# Calculated density of states near the Fermi level and net spin moment per atom of crystals that contain palladium

Table 1 lists the density of states near the Fermi level and net spin moment per atom of 9 crystals that contain palladium, calculated at the PBE level with CP2K. Each structure had been relaxed with PBEsol before the present calculations. Calculations of this kind do not show whether all of these crystals can be made, and some of them exist only on paper.

| crystal | DOS within 0.2 eV of the Fermi level (states/eV per atom) | net moment per atom (μB) |
|---|---|---|
| NiPd3 (P6_3/mmc) | 2.7 | 0.000 |
| FePd6Pt (P4/mmm) | 2.1 | 0.000 |
| Co3Pd3Si2Ge (P-6) | 0.8 | 0.279 |
| NiPd (P4/mmm) | 1.5 | 0.554 |
| MnFePd6 (Fm-3m) | 1.7 | 0.566 |
| MnPd6Pt (P4/mmm) | 1.5 | 0.576 |
| Mn2AgPdAs2 (P-4m2) | 0.5 | 1.386 |
| FePd (R-3m) | 0.8 | 1.597 |
| Fe3NiPdPt (Amm2) | 0.6 | 1.647 |

A larger net spin moment per atom mostly goes together with a lower density of states near the Fermi level. For MnFePd6 and Co3Pd3Si2Ge, the trend does not hold: the net spin moment per atom is 0.566 μB for MnFePd6 and 0.279 μB for Co3Pd3Si2Ge, whereas the density of states near the Fermi level is 1.7 states/eV per atom and 0.8 states/eV per atom, respectively, so the density of states near the Fermi level of MnFePd6 is higher. At 2.7 states/eV per atom, the density of states near the Fermi level of NiPd3 is the highest in the table. That of Mn2AgPdAs2, 0.5 states/eV per atom, is the lowest.